Crystals of space group C2 that contain selenium: band gaps

This table covers 8 crystals of space group C2 that contain selenium. Its columns give the band gaps, computed with r2SCAN using VASP 6.6.1. One point on the geometry. The structures come from an earlier relaxation with PBEsol. The mean atomic mass is the exception among the columns. It follows from the formula alone.

| crystal | band gap (eV) | mean atomic mass (u) |
|---|---|---|
| Ti2GaSeS2 | 0.000 | 51.42 |
| TiSn3Se2S6 | 0.340 | 62.86 |
| PtSn3Se2S6 | 1.079 | 75.13 |
| AlGa3Ag4Te4Se4 | 0.908 | 93.37 |
| ZrHfSn2Se8 | 1.171 | 94.91 |
| TeSe2 | 0.304 | 95.18 |
| ZnIn2Te2Se2 | 1.082 | 101.17 |
| Te2Se | 0.243 | 111.39 |

Put the band gap next to the mean atomic mass. No clear pattern shows up in this set. Take PtSn3Se2S6 and ZnIn2Te2Se2. The band gap barely differs, 1.079 eV versus 1.082 eV. The mean atomic mass does differ, 75.13 u versus 101.17 u. In the table, ZrHfSn2Se8 has the largest band gap. That value is 1.171 eV. At the other end sits Ti2GaSeS2, with 0.000 eV.